## Effective hole mass and band gap of crystals of space group Fmm2

We calculate the effective hole mass and band gap of 6 crystals of space group Fmm2 with PBE+D3(BJ) in VASP, and the following table reports the results. We derive the mean atomic mass from the formula alone, not from the calculations.

```
crystal    hole mass (mₑ)  mean atomic mass (u)  band gap (eV)
AlB6N7                1.1                 13.56            3.2
InB6N7                1.2                 19.84            2.9
AlB4N5                1.3                 14.03            2.6
ScB6N7                1.1                 14.85            1.7
Cu2WSe2S2             0.7                 76.14            1.2
ZnAl2P2I2             0.7                 62.16            0.8
```

Among these crystals, AlB6N7 has the largest band gap, 3.2 eV, and ZnAl2P2I2 the smallest, 0.8 eV. The mean atomic mass and the band gap largely run against each other: where the mean atomic mass is higher, the band gap is usually smaller. One exception concerns InB6N7 and AlB4N5: InB6N7 has the higher mean atomic mass, 19.84 u compared with 14.03 u, but its band gap, 2.9 eV, is larger than the 2.6 eV of AlB4N5.

The band gaps from PBE+D3(BJ) tend to be smaller than those found by measurement.